The table lists the mean nearest-neighbour distance, band gap and density of 13 crystals of space group I2_12_12_1, calculated with LDA in CP2K 2026.2.

```
crystal	mean nearest-neighbour distance (Å)	band gap (eV)	density (g/cm³)
Zn2HgTe3	2.678	0.0	7.493
Cd2SeS	2.538	0.6	5.382
InAgSeS	2.500	0.0	5.567
AlGaSbAs	2.493	0.7	4.866
Zn2HgSe3	2.491	0.0	7.378
GaAgTeS	2.428	0.5	5.727
InCuAsCl	2.388	0.0	5.115
GaAgSeS	2.363	0.5	5.444
SiGe	2.357	0.4	4.058
MgSiAsP	2.344	1.3	3.040
AlAgSeS	2.342	1.5	4.703
GeSeS	2.260	1.4	4.305
AlBPN	1.792	0.7	3.139
```

The largest and smallest values of the mean nearest-neighbour distance are those of Zn2HgTe3 (2.678 Å) and AlBPN (1.792 Å). Where the mean nearest-neighbour distance is larger, the density is mostly higher too. Although Cd2SeS has a larger mean nearest-neighbour distance than Zn2HgSe3 (2.538 Å and 2.491 Å), its density of 5.382 g/cm³ is lower than the 7.378 g/cm³ of Zn2HgSe3.